Density of states near the Fermi level and work function of films with (10-10) faces

Calculated with PBEsol in SIESTA 5.4.2, the density of states near the Fermi level and work function of 8 films with (10-10) faces are listed here. Structures come from an earlier relaxation with PBE.

| crystal | crystal structure | film | DOS within 0.2 eV of the Fermi level (states/eV per atom) | work function (eV) |
|---|---|---|---|---|
| AlW2N(10-10) | P6_3/mmc | 7.4 Å | 0.612 | 3.9 |
| Co2Rh(10-10) | CdI2 type | 11.3 Å | 1.316 | 4.4 |
| TaSiC2(10-10) | P6_3mc | 5.6 Å | 0.414 | 3.9 |
| Al2Cu(10-10) | CdI2 type | 5.0 Å | 0.457 | 4.2 |
| ReMo(10-10) | R-3m | 4.0 Å | 1.258 | 4.0 |
| ScNbInC(10-10) | P6_3mc | 11.3 Å | 0.614 | 2.8 |
| Ti2AlC(10-10) | P6_3/mmc | 5.3 Å | 0.822 | 3.9 |
| WC(10-10) | NiAs type | 12.6 Å | 0.323 | 4.6 |

Of all entries, WC(10-10) has the largest work function (4.6 eV) and ScNbInC(10-10) the smallest (2.8 eV). Knowing the work function of a crystal here says little about its density of states near the Fermi level.